We calculated mean nearest-neighbour distance and minimum direct gap for 15 films that contain cadmium. The method was PBEsol. The program was VASP. The results are listed below.

```
crystal,crystal structure,film,mean nearest-neighbour distance (Å),minimum direct gap (eV)
MgZn2CdS4(11-20),R3m,9.8 Å,2.33,2.3
Cd2SeS(11-20),R-3m,3.9 Å,2.51,1.0
CdHg2Te3(11-20),P3m1,4.6 Å,2.74,1.5
Cd3Se2S(10-10),–,"11 Å, S at the surface",2.53,1.2
CdHgSeS(11-20),P3m1,8.5 Å,2.52,1.2
Cs2MgCdBr6(10-10),P-3m1,19.7 Å,2.89,3.3
Cd4HgSe4S(11-20),R3m,6.4 Å,2.56,1.3
CdSnAs2(110),I-42d,8.6 Å,2.60,0.7
CdSnSb2(11-20),P3m1,4.6 Å,2.74,0.9
Cd5TeS4(11-20),R3m,6.3 Å,2.51,1.6
ZnCdHgTe3(11-20),P3m1,9.0 Å,2.68,1.2
CdSiTeC(11-20),R3m,3.9 Å,2.04,1.5
Cd5Te2SeS2(11-20),R3m,4.3 Å,2.54,2.0
MgZn2CdTe4(010),Cm,4.4 Å,2.61,2.4
MgZnCd2O4(11-20),P3m1,5.1 Å,1.99,1.2
```

Knowing the mean nearest-neighbour distance of a crystal here says little about its minimum direct gap. The mean nearest-neighbour distance ranges from 1.99 Å for MgZnCd2O4(11-20) to 2.89 Å for Cs2MgCdBr6(10-10). CdSnAs2(110) and MgZn2CdTe4(010) share almost the same mean nearest-neighbour distance: 2.60 Å against 2.61 Å. Their minimum direct gap differs clearly: 0.7 eV against 2.4 eV.